**Table of density, formation energy and band gap for crystals that contain lead**

Here are 14 crystals that contain lead with their density, formation energy and band gap, calculated with SCAN using GPAW.

| crystal | density (g/cm³) | formation energy (eV/atom) | band gap (eV) |
|---|---|---|---|
| KPbCl3 (cubic perovskite) | 3.31 | -1.607 | 2.3 |
| KPbBr3 (cubic perovskite) | 3.94 | -1.412 | 1.8 |
| CsPbCl3 (cubic perovskite) | 4.13 | -1.738 | 2.3 |
| Si6SnPb (P-42m) | 4.35 | 0.204 | 0.0 |
| CsPbBr3 (cubic perovskite) | 4.65 | -1.546 | 1.9 |
| CsPbI3 (cubic perovskite) | 4.75 | -1.260 | 1.5 |
| MgPb2SeS2 (I4/mmm) | 6.52 | -0.874 | 1.3 |
| SiPb (zinc blende) | 6.67 | 0.387 | 0.0 |
| Ga2PbH2 (P-3m1) | 7.40 | 0.255 | 0.0 |
| SiPb (I-4m2) | 8.24 | 0.603 | 0.0 |
| LaSnPb2 (P4/mmm) | 9.63 | -0.632 | 0.0 |
| LaPb3 (Cu3Au type) | 10.62 | -0.647 | 0.0 |
| Ru4SiPb3 (R3) | 12.55 | 0.308 | 0.0 |
| PtPb2 (fluorite) | 13.52 | -0.234 | 0.0 |

On the whole, the band gap falls as the density rises in this table. Compare MgPb2SeS2 with Si6SnPb. The density of MgPb2SeS2 is higher (6.52 g/cm³ against 4.35 g/cm³), and still its band gap of 1.3 eV is larger than that of Si6SnPb, which is 0.0 eV.

Each step down the group in CsPbCl3 4.13 g/cm³, CsPbBr3 4.65 g/cm³, CsPbI3 4.75 g/cm³ gives a higher value of the density. Looking at density, PtPb2 comes out highest at 13.52 g/cm³ and KPbCl3 lowest at 3.31 g/cm³. Taking the 3 crystals that contain caesium, the mean density is 4.51 g/cm³, against 7.89 g/cm³ for the rest.